Results for Young's modulus, Debye temperature and elastic constant C44 of crystals of two elements

Calculated values of the Young's modulus, Debye temperature and elastic constant C44 are given below for 6 crystals of two elements. They were obtained with EAM, using LAMMPS.

| crystal | Young's modulus (GPa) | elastic Debye temperature (K) | C44 (GPa) |
|---|---|---|---|
| W4Mo3 (I4/mmm) | 362.6 | 400.38 | 136.35 |
| Ta3W4 (R3) | 291.6 | 322.45 | 102.48 |
| CoCu5 (P4/mmm) | 137.7 | 354.68 | 78.87 |
| Pd7W (Fm-3m) | 110.7 | 240.76 | 64.94 |
| Cu7Au (Fm-3m) | 74.0 | 229.30 | 51.22 |
| Ni3Pd (P-6m2) | 146.0 | 346.47 | 42.23 |

The Young's modulus tends to be higher where the Debye temperature is higher. The tendency does not hold for CoCu5 and Ta3W4. Here CoCu5 has the higher Debye temperature (354.68 K, against 322.45 K for Ta3W4), but its Young's modulus, 137.7 GPa, is lower than the 291.6 GPa found for Ta3W4.